### Results on gap between filled and empty levels and change in volume per atom for point defects in crystals that contain tantalum

Calculations with the unnamed plane-wave code at the r2SCAN+D3(BJ)-ATM level have now been completed for 8 point defects in crystals that contain tantalum, and the table gives their gap between filled and empty levels and change in volume per atom.

```
crystal    crystal structure                      defect  gap between filled and empty levels (eV)  change in volume (%)
Ba2LaTaO6                R-3   S-doped, cell of 30 atoms                                     3.279                   3.3
K2TaNbO6              P4/mmm   W-doped, cell of 40 atoms                                     0.000                  −0.6
TaAs                  I4_1md   V-doped, cell of 36 atoms                                     0.000                  −0.6
TaVO5                 P2_1/m                        5% N                                     0.565                   0.2
Ta2O5                   Cmmm  Se-doped, cell of 42 atoms                                     1.895                  −0.1
Sr2TaAlO6              Fm-3m                     8.33% S                                     3.121                   8.7
Mg2TaN3                 C2/m  Zr-doped, cell of 36 atoms                                     0.000                   1.3
Ca2Ta2O7               Fd-3m  Se-doped, cell of 44 atoms                                     2.071                   3.5
```

In general, the gap between filled and empty levels is larger where the change in volume per atom is larger, with some exceptions. For Zr-doped Mg2TaN3 and Se-doped Ta2O5, things go the other way: Zr-doped Mg2TaN3 leads in change in volume per atom with 1.3 % against −0.1 %, but its gap between filled and empty levels is smaller, at 0.000 eV compared with 1.895 eV.